Below are 15 elemental crystals. Their Drude plasma energy, density of states near the Fermi level and Fermi velocity come from calculations with WC, run in Elk. The atomic positions and cell shapes had already been relaxed with PBEsol. The present calculations start from those structures.

```json
[
  {"crystal": "W (bcc)", "Drude plasma energy (eV)": 7.82, "DOS within 0.2 eV of the Fermi level (states/eV per atom)": 0.467, "mean Fermi velocity (×10⁵ m/s)": 8.261},
  {"crystal": "Nb (bcc)", "Drude plasma energy (eV)": 9.41, "DOS within 0.2 eV of the Fermi level (states/eV per atom)": 1.479, "mean Fermi velocity (×10⁵ m/s)": 5.740},
  {"crystal": "Al (fcc)", "Drude plasma energy (eV)": 12.38, "DOS within 0.2 eV of the Fermi level (states/eV per atom)": 0.407, "mean Fermi velocity (×10⁵ m/s)": 14.306},
  {"crystal": "Ag (fcc)", "Drude plasma energy (eV)": 9.22, "DOS within 0.2 eV of the Fermi level (states/eV per atom)": 0.263, "mean Fermi velocity (×10⁵ m/s)": 14.180},
  {"crystal": "V (bcc)", "Drude plasma energy (eV)": 8.45, "DOS within 0.2 eV of the Fermi level (states/eV per atom)": 1.725, "mean Fermi velocity (×10⁵ m/s)": 4.056},
  {"crystal": "Au (fcc)", "Drude plasma energy (eV)": 8.87, "DOS within 0.2 eV of the Fermi level (states/eV per atom)": 0.283, "mean Fermi velocity (×10⁵ m/s)": 13.392},
  {"crystal": "Li (bcc)", "Drude plasma energy (eV)": 6.73, "DOS within 0.2 eV of the Fermi level (states/eV per atom)": 0.477, "mean Fermi velocity (×10⁵ m/s)": 8.415},
  {"crystal": "Pt (fcc)", "Drude plasma energy (eV)": 8.89, "DOS within 0.2 eV of the Fermi level (states/eV per atom)": 1.783, "mean Fermi velocity (×10⁵ m/s)": 4.367},
  {"crystal": "Cu (fcc)", "Drude plasma energy (eV)": 9.04, "DOS within 0.2 eV of the Fermi level (states/eV per atom)": 0.298, "mean Fermi velocity (×10⁵ m/s)": 10.892},
  {"crystal": "Mo (bcc)", "Drude plasma energy (eV)": 8.84, "DOS within 0.2 eV of the Fermi level (states/eV per atom)": 0.615, "mean Fermi velocity (×10⁵ m/s)": 8.076},
  {"crystal": "Ba (fcc)", "Drude plasma energy (eV)": 2.93, "DOS within 0.2 eV of the Fermi level (states/eV per atom)": 1.637, "mean Fermi velocity (×10⁵ m/s)": 3.168},
  {"crystal": "Rh (fcc)", "Drude plasma energy (eV)": 10.25, "DOS within 0.2 eV of the Fermi level (states/eV per atom)": 1.258, "mean Fermi velocity (×10⁵ m/s)": 6.249},
  {"crystal": "Ca (fcc)", "Drude plasma energy (eV)": 4.11, "DOS within 0.2 eV of the Fermi level (states/eV per atom)": 1.249, "mean Fermi velocity (×10⁵ m/s)": 3.510},
  {"crystal": "Ir (fcc)", "Drude plasma energy (eV)": 10.74, "DOS within 0.2 eV of the Fermi level (states/eV per atom)": 0.910, "mean Fermi velocity (×10⁵ m/s)": 7.926},
  {"crystal": "Ta (bcc)", "Drude plasma energy (eV)": 9.10, "DOS within 0.2 eV of the Fermi level (states/eV per atom)": 1.310, "mean Fermi velocity (×10⁵ m/s)": 6.127}
]
```

On the whole, a higher density of states near the Fermi level goes with a lower Fermi velocity in this table. A few crystals may not follow this. The tendency does not hold everywhere. Take Nb and Ca. The density of states near the Fermi level of Nb is 1.479 states/eV per atom and that of Ca is 1.249 states/eV per atom, so Nb has the higher density of states near the Fermi level. Even so, the Fermi velocity of Nb is higher than that of Ca, 5.740 ×10⁵ m/s compared with 3.510 ×10⁵ m/s. Al and Au also go against the tendency. With 0.407 states/eV per atom, the density of states near the Fermi level of Al is higher than the 0.283 states/eV per atom of Au. Its Fermi velocity, however, is higher, at 14.306 ×10⁵ m/s compared with 13.392 ×10⁵ m/s. The highest density of states near the Fermi level in this set belongs to Pt, and the lowest density of states near the Fermi level belongs to Ag. Their values are 1.783 states/eV per atom and 0.263 states/eV per atom.